Results for point defects in crystals that contain gallium: maximum gap near the Fermi level and maximum atomic spin moment

In the table below are the maximum gap near the Fermi level and maximum atomic spin moment of 7 point defects in crystals that contain gallium. These values were not taken from elsewhere but calculated by us with HSE06 in VASP. Before these calculations, the crystal structures had been relaxed with r2SCAN.

| crystal | crystal structure | defect | max. gap near the Fermi level (eV) | max. spin moment of an atom (μB) |
|---|---|---|---|---|
| Ga2InAs3 | Pmm2 | As-on-In antisite, cell of 24 atoms | 0.2 | 0.000 |
| GaCuSe2 | I-42d | 25% Mo | 0.6 | 0.834 |
| Ga3AsP2 | Cm | Ga vacancy (site 4 of 6), cell of 35 atoms | 1.2 | 0.231 |
| Ga2Se3 | Cc | Cd-doped, cell of 50 atoms | 1.6 | 0.324 |
| Zn3Ga2Se6 | R3 | Ga vacancy (site 1 of 2), cell of 43 atoms | 1.6 | 0.457 |
| GaN | wurtzite | 2.78% Re | 2.5 | 0.002 |
| InGaZnO4 | R3m | Sr-doped, cell of 28 atoms | 2.7 | 0.087 |

The largest maximum gap near the Fermi level in the table belongs to Sr-doped InGaZnO4 (2.7 eV), and the smallest to the As-on-In antisite in Ga2InAs3 (0.2 eV). The maximum atomic spin moment and the maximum gap near the Fermi level do not appear to be connected in any clear way for these crystals.